For 7 films with (001) faces I computed the electron affinity and band gap with r2SCAN+D3(BJ) in VASP. The table gives the results. All structures come from an earlier relaxation with r2SCAN.

```
crystal,crystal structure,film,electron affinity (eV),band gap (eV)
SiGeO4(001),P-42_1m,11.2 Å,5.029,1.655
CaSO4(001),Cmcm,7.0 Å,1.203,6.282
MgF2(001),rutile,7.5 Å,1.267,6.896
PbF2(001),P4_12_12,10.0 Å,2.215,4.432
Sb2O3(001),Pccn,10.8 Å,3.294,2.077
CdO(001),rock salt,9.4 Å,4.712,0.263
GeO2(001),P4_12_12,10.8 Å,5.588,2.752
```

The electron affinity ranges from 1.203 eV for CaSO4(001) to 5.588 eV for GeO2(001). Most crystals with a larger band gap have a smaller electron affinity. GeO2(001) and CdO(001) go against this. GeO2(001) has the larger band gap of the two (2.752 eV against 0.263 eV), but its electron affinity of 5.588 eV is larger than the 4.712 eV of CdO(001).